### The effective electron mass and minimum direct gap of crystals that contain caesium

The table collects calculated effective electron mass and minimum direct gap for 8 crystals that contain caesium. The method was LDA (VWN), and the program FLEUR. The calculations use structures that had previously been relaxed with PBEsol.

| crystal | structure | electron mass (mₑ) | minimum direct gap (eV) |
|---|---|---|---|
| CsGeBr3 | cubic perovskite | 0.08 | 0.36 |
| CsCdBr3 | cubic perovskite | 0.13 | 0.95 |
| CsPbI3 | cubic perovskite | 0.15 | 1.18 |
| CsPbBr3 | cubic perovskite | 0.19 | 1.39 |
| CsPbCl3 | cubic perovskite | 0.25 | 1.78 |
| CsF | rock salt | 0.39 | 5.53 |
| Cs2LiBiBr6 | Fm-3m | 0.47 | 3.15 |
| Cs2LiGaCl6 | Fm-3m | 0.47 | 2.37 |

By and large, minimum direct gap and effective electron mass rise together in this table, with a larger minimum direct gap usually meaning a larger effective electron mass. An exception is CsF: its minimum direct gap is larger than that of Cs2LiGaCl6 (5.53 eV against 2.37 eV), yet its effective electron mass is smaller (0.39 mₑ against 0.47 mₑ). Along CsPbCl3 0.25 mₑ, CsPbBr3 0.19 mₑ, CsPbI3 0.15 mₑ, where one element moves down its group while the rest stay the same, the effective electron mass decreases step by step.